### Computed formation energy and mean nearest-neighbour distance for a set of crystals of space group Cm

For 8 crystals of space group Cm, the formation energy and mean nearest-neighbour distance listed here were obtained from calculations with PBE, carried out in GPAW. Unlike the other columns, the mean atomic mass requires no calculation, being fixed by the formula.

| crystal | mean atomic mass (u) | formation energy (eV/atom) | mean nearest-neighbour distance (Å) |
|---|---|---|---|
| Ge3C2 | 48.38 | 0.7708 | 1.949 |
| Hf2TiSi3C6 | 46.76 | -0.0514 | 1.967 |
| Ag2As2Se3S3 | 69.87 | -0.0020 | 2.395 |
| Al2InAsP2 | 50.94 | -0.4541 | 2.436 |
| Ru2MoSi4Ge2 | 61.74 | -0.2759 | 2.493 |
| Zn7Hg2Te6S3 | 95.59 | -0.4353 | 2.538 |
| Ta3NbAs6P2 | 95.60 | -0.5289 | 2.588 |
| Al2In4Sb3As3 | 91.94 | -0.2010 | 2.640 |

The mean nearest-neighbour distance ranges from 1.949 Å for Ge3C2 to 2.640 Å for Al2In4Sb3As3. Taken as a whole, the table shows a higher mean atomic mass for crystals whose mean nearest-neighbour distance is larger. An exception is found in Hf2TiSi3C6 and Ge3C2. The mean nearest-neighbour distance of Hf2TiSi3C6 is larger (1.967 Å against 1.949 Å), but its mean atomic mass, at 46.76 u, is lower than that of Ge3C2, at 48.38 u.

These calculations leave open whether every crystal listed can be synthesised. Several of them exist only on paper.